Below you will find 6 films with (111) faces, each with its surface energy and mean nearest-neighbour distance. These numbers were calculated, not measured: the method is MACE-MPA-0, and the program is MACE.

| crystal | crystal structure | film | surface energy (J/m²) | mean nearest-neighbour distance (Å) |
|---|---|---|---|---|
| Co(111) | fcc | 6.1 Å | 2.26 | 2.4599 |
| Th3Y(111) | Cu3Au type | 11.5 Å | 0.92 | 3.5072 |
| K(111) | bcc | 12.1 Å | 0.08 | 4.5574 |
| FeSi2(111) | fluorite | 6.2 Å | 1.11 | 2.2709 |
| Ru(111) | fcc | 13.0 Å | 2.31 | 2.6332 |
| IrSn2(111) | fluorite | 14.7 Å | 0.71 | 2.7598 |

Of all the crystals in the table, Ru(111) has the highest surface energy, 2.31 J/m², and K(111) has the lowest, 0.08 J/m². There is a tendency here: a higher surface energy usually goes along with a smaller mean nearest-neighbour distance. Here is one case that does not fit: the surface energy is 2.31 J/m² for Ru(111) and 1.11 J/m² for FeSi2(111), while the mean nearest-neighbour distance is 2.6332 Å for Ru(111) and 2.2709 Å for FeSi2(111), so Ru(111) has the larger mean nearest-neighbour distance of the two.